# Bulk modulus and mean nearest-neighbour distance of crystals of space group Amm2

Listed below are 8 crystals of space group Amm2 together with their bulk modulus and mean nearest-neighbour distance. All values were calculated with PET-OMat-S using UPET 0.3.1.

```
crystal      bulk modulus (GPa)  mean nearest-neighbour distance (Å)
AlGa7Au4                  73.97                                 2.66
TiTaAl4                  119.46                                 2.73
ZrHf2Al3Ni3              136.07                                 2.56
FeNiCu5Pt                159.48                                 2.55
Al3NiPtMo                167.21                                 2.61
RuWO5                    186.40                                 1.90
MnFe2Ni2Pd3              156.70                                 2.57
Al5Ag3                    79.46                                 2.73
```

Mean nearest-neighbour distance and bulk modulus tend to run in opposite directions: where the mean nearest-neighbour distance is larger, the bulk modulus is mostly lower. This does not hold for every pair. Al3NiPtMo has a larger mean nearest-neighbour distance than ZrHf2Al3Ni3 (2.61 Å against 2.56 Å), but a higher bulk modulus (167.21 GPa against 136.07 GPa).